### Overview of work function and density of states near the Fermi level in films that contain palladium

The work function and density of states near the Fermi level shown here for 7 films that contain palladium come from PBEsol calculations run in SIESTA. All calculations start from structures relaxed with r2SCAN.

| crystal | crystal structure | film | work function (eV) | DOS within 0.2 eV of the Fermi level (states/eV per atom) |
|---|---|---|---|---|
| PdPt(110) | P4/mmm | 5.8 Å | 5.4 | 1.9 |
| PdPt2(110) | I4/mmm | 7.8 Å | 5.5 | 1.8 |
| NiPdSi2(010) | Pmn2_1 | 5.4 Å | 4.9 | 0.7 |
| Pd4S(100) | P-42_1c | 7.7 Å | 4.9 | 0.7 |
| ZrPd7As2(100) | I4/mmm | 8.1 Å | 4.4 | 0.5 |
| CuAuPdSn2(11-20) | P3m1 | 8.9 Å | 4.4 | 0.5 |
| Cu2PdSn(010) | P2_1/m | 8.8 Å | 4.6 | 0.4 |

In most cases, the crystals whose work function is larger also have a higher density of states near the Fermi level. One exception is Cu2PdSn(010): its work function is larger than that of ZrPd7As2(100) (4.6 eV against 4.4 eV), yet its density of states near the Fermi level is lower (0.4 states/eV per atom against 0.5 states/eV per atom).